### Substitution energy and distance to the site's neighbours of point defects in crystals that contain zirconium

Using the unnamed code with r2SCAN, I obtained substitution energy and distance to the site's neighbours for 8 point defects in crystals that contain zirconium. These are listed in the table.

| crystal | crystal structure | defect | substitution energy (eV) | mean distance to neighbours (Å) |
|---|---|---|---|---|
| Zr2Al4C5 | R-3m | B-doped, cell of 33 atoms | 2.5 | 2.08 |
| ZrO2 | P2_1/c | Ce-doped, cell of 24 atoms | 0.8 | 2.28 |
| ZrN | rock salt | Sb-doped, cell of 32 atoms | 7.3 | 2.32 |
| ZrHfN2 | P-6m2 | Ta-doped, cell of 36 atoms | 1.5 | 2.23 |
| ZrSnTeS3 | – | P-doped, sheet, cell of 36 atoms | 2.1 | 2.54 |
| ZrHfV4 | F-43m | W-doped, cell of 24 atoms | −0.3 | 2.99 |
| Zr3O | P6_322 | Cl-doped, cell of 24 atoms | 4.4 | 2.47 |
| Zr4HfN4 | I4/m | Ta-doped, cell of 36 atoms | 0.8 | 2.23 |

The largest distance to the site's neighbours in the table belongs to W-doped ZrHfV4 (2.99 Å), the smallest to B-doped Zr2Al4C5 (2.08 Å). In this table, knowing the distance to the site's neighbours of a crystal tells me little about its substitution energy.

Defect energies are for neutral defects, with atoms exchanged with the pure elements.